Calculated band gap, mean nearest-neighbour distance and formation energy of crystals that contain phosphorus

Each row of the table is one of 10 crystals that contain phosphorus. The columns give the band gap, mean nearest-neighbour distance and formation energy. These are results of LDA calculations in CP2K.

| crystal | structure | band gap (eV) | mean nearest-neighbour distance (Å) | formation energy (eV/atom) |
|---|---|---|---|---|
| CaAgP | P-62m | 0.000 | 2.69 | −0.86 |
| AlSb2P3 | P-3m1 | 0.000 | 2.65 | −0.01 |
| Ga2InSb2P | I-4m2 | 0.000 | 2.55 | −0.13 |
| AlGa2InSb3P | Pm | 0.000 | 2.52 | −0.15 |
| MoP | WC type | 0.000 | 2.43 | −0.75 |
| Al2Ga2As3P | R3m | 1.148 | 2.40 | −0.44 |
| AlGaIn2P4 | P-4m2 | 1.229 | 2.40 | −0.36 |
| Al2Ga5As5P2 | R3m | 0.854 | 2.39 | −0.40 |
| AlGa3InAsP4 | Cm | 1.341 | 2.37 | −0.40 |
| Ga5BP6 | Cm | 1.046 | 2.18 | −0.36 |

As a rule, a larger band gap goes with a smaller mean nearest-neighbour distance in this table. Compare AlGaIn2P4 with Ga5BP6. AlGaIn2P4 has a band gap of 1.229 eV, Ga5BP6 one of 1.046 eV. Still, AlGaIn2P4 has a larger mean nearest-neighbour distance, with 2.40 Å against 2.18 Å. Group the crystals by whether they contain gallium. There are 7 that do, with a mean band gap of 0.803 eV. The others have a mean band gap of 0.000 eV.